## Computed values of band gap and mean nearest-neighbour distance in films with (11-20) faces that contain phosphorus

The unnamed code was used with r2SCAN to calculate band gap and mean nearest-neighbour distance. The calculations cover 8 films with (11-20) faces that contain phosphorus. The table below gives the results.

| crystal | crystal structure | film | band gap (eV) | mean nearest-neighbour distance (Å) |
|---|---|---|---|---|
| Hf4BiAsP2(11-20) | P-6m2 | 7.5 Å | 0.0 | 2.5705 |
| CdGeAsP(11-20) | R3m | 8.1 Å | 0.4 | 2.4046 |
| AlInP2(11-20) | P3m1 | 18.0 Å | 1.6 | 2.4013 |
| Al3As2P(11-20) | P3m1 | 10.0 Å | 1.2 | 2.3877 |
| MgZn2P2(11-20) | P-3m1 | 3.9 Å | 1.8 | 2.3862 |
| Al4GaAsP4(11-20) | R3m | 5.8 Å | 0.7 | 2.3460 |
| Zn7Al7Sb2P5S7(11-20) | – | 13 Å, Sb at the surface | 1.9 | 2.3126 |
| AlGa4P5(11-20) | R3m | 3.9 Å | 2.3 | 2.2787 |

For AlGa4P5(11-20), the band gap is 2.3 eV. No other crystal in the table reaches this value. At the other end, Hf4BiAsP2(11-20) has the smallest band gap, 0.0 eV. As a rule, the mean nearest-neighbour distance is smaller in crystals whose band gap is larger. The tendency does not hold for every pair. For AlInP2(11-20), the band gap is larger than for Al4GaAsP4(11-20) (1.6 eV and 0.7 eV), but the mean nearest-neighbour distance is larger (2.4013 Å and 2.3460 Å). Consider the 4 crystals that contain arsenic. Their band gap averages 0.6 eV. The remaining crystals average 1.9 eV.